Effective hole mass, band gap and effective electron mass of crystals of space group R3

Below are 6 crystals of space group R3. Their effective hole mass, band gap and effective electron mass were calculated with r2SCAN. The program was VASP 6.6.1. The atomic positions and cells had already been relaxed with PBEsol. Note the difference between the columns. The mean atomic mass follows from the formula, not from the calculations.

<table>
<tr><th>crystal</th><th>hole mass (mₑ)</th><th>band gap (eV)</th><th>mean atomic mass (u)</th><th>electron mass (mₑ)</th></tr>
<tr><td>ZnSnBi2O6</td><td>2.101</td><td>3.47</td><td>69.80</td><td>0.98</td></tr>
<tr><td>Al3GaSe6</td><td>0.502</td><td>1.24</td><td>62.45</td><td>0.11</td></tr>
<tr><td>AlGaIn2S6</td><td>0.675</td><td>1.57</td><td>51.87</td><td>0.14</td></tr>
<tr><td>LaY3O6</td><td>1.808</td><td>4.82</td><td>50.16</td><td>0.61</td></tr>
<tr><td>ScAlGa2S6</td><td>0.873</td><td>1.90</td><td>40.37</td><td>0.56</td></tr>
<tr><td>Al3GaO6</td><td>1.792</td><td>5.65</td><td>24.67</td><td>0.40</td></tr>
</table>

As a rule, a larger band gap goes with a larger effective hole mass in this table. Not every pair follows the trend. For Al3GaO6, the band gap is 5.65 eV and the effective hole mass is 1.792 mₑ. For ZnSnBi2O6, they are 3.47 eV and 2.101 mₑ. So Al3GaO6 has the larger band gap but the smaller effective hole mass.

No crystal in the table has a band gap above that of Al3GaO6, which is 5.65 eV. No crystal has one below that of Al3GaSe6, which is 1.24 eV. Averaged over the 3 crystals that contain oxygen, the band gap is 4.65 eV. Averaged over the others, it is 1.57 eV.